## Debye temperature, shear modulus, density and lattice parameter a in crystals with the half-Heusler structure that contain bismuth

Below are Debye temperature, shear modulus, density and lattice parameter a for 10 crystals with the half-Heusler structure that contain bismuth. The values come from PBEsol calculations run in the unnamed code.

```
crystal	elastic Debye temperature (K)	shear modulus (GPa)	density (g/cm³)	a (Å)
YNiBi	292.2	55.31	9.07	6.39
HfRhBi	252.1	55.96	12.77	6.34
CaCuBi	249.1	34.27	7.30	6.58
MgCuBi	247.3	32.97	7.75	6.34
LaNiBi	244.9	42.40	9.28	6.63
YPdBi	244.5	41.86	9.23	6.63
YPtBi	231.6	45.58	11.14	6.65
LuPtBi	210.2	44.43	13.50	6.58
LaPtBi	201.0	36.45	11.14	6.87
LiMgBi	198.0	16.65	5.86	6.48
```

HfRhBi has the highest shear modulus in the table, 55.96 GPa. LiMgBi has the lowest, 16.65 GPa. Shear modulus and density tend to rise together. A higher shear modulus usually comes with a higher density. The tendency does not always hold. For YNiBi, the shear modulus is higher than for LaPtBi (55.31 GPa against 36.45 GPa), and still its density is lower (9.07 g/cm³ against 11.14 g/cm³). Down the group the shear modulus shows no consistent rise or fall: YNiBi 55.31 GPa, YPdBi 41.86 GPa, YPtBi 45.58 GPa.